### Table of maximum gap near the Fermi level and maximum atomic spin moment for point defects in crystals that contain oxygen

Using VASP 6.6.1 with PBE+rVV10L, maximum gap near the Fermi level and maximum atomic spin moment were computed for 16 point defects in crystals that contain oxygen, and these values make up the table below. Before these calculations, all structures were relaxed with a different method, PBEsol.

```
crystal	crystal structure	defect	max. gap near the Fermi level (eV)	max. spin moment of an atom (μB)
W3MoO12	P4mm	8.33% N	0.3	0.291
Na2Mn3O7	P-1	H-doped, cell of 24 atoms	0.5	3.291
KCuO	I4/mmm	Cu interstitial, cell of 37 atoms	0.6	0.162
ZrHfGe2O8	I-4	P-doped, cell of 24 atoms	1.1	0.127
SiGeN2O	P2_1	25% S	1.1	0.277
MgGaInO4	R3m	6.25% N	1.3	0.423
TiZnO3	R3c	12.5% Al	2.9	0.207
ZrSi3O8	P3	Si vacancy (site 3 of 3), cell of 35 atoms	3.2	0.491
HfSi3O8	C2	N-doped, cell of 24 atoms	3.4	0.522
Al3InO6	R3	Al vacancy (site 1 of 3), cell of 39 atoms	3.4	0.336
Ca3SiO5	R3m	Ca vacancy (site 1 of 3), cell of 26 atoms	3.4	0.442
LaYO3	P3m1	Cd-doped, cell of 30 atoms	3.7	0.087
ZrHfSi2O8	I-4m2	Si vacancy (site 1 of 2), cell of 35 atoms	3.8	0.710
Y2AlGaO6	R3	Hf-doped, cell of 40 atoms	3.9	0.324
Sc2AlGaO6	R3	Sc vacancy (site 2 of 2), cell of 39 atoms	4.3	0.337
KClO3	P2_1/m	K vacancy, cell of 39 atoms	5.4	0.059
```

At the top of the range stands H-doped Na2Mn3O7, with a maximum atomic spin moment of 3.291 μB. At the bottom stands the K vacancy in KClO3, with 0.059 μB. Within this table, maximum gap near the Fermi level and maximum atomic spin moment show no clear relation.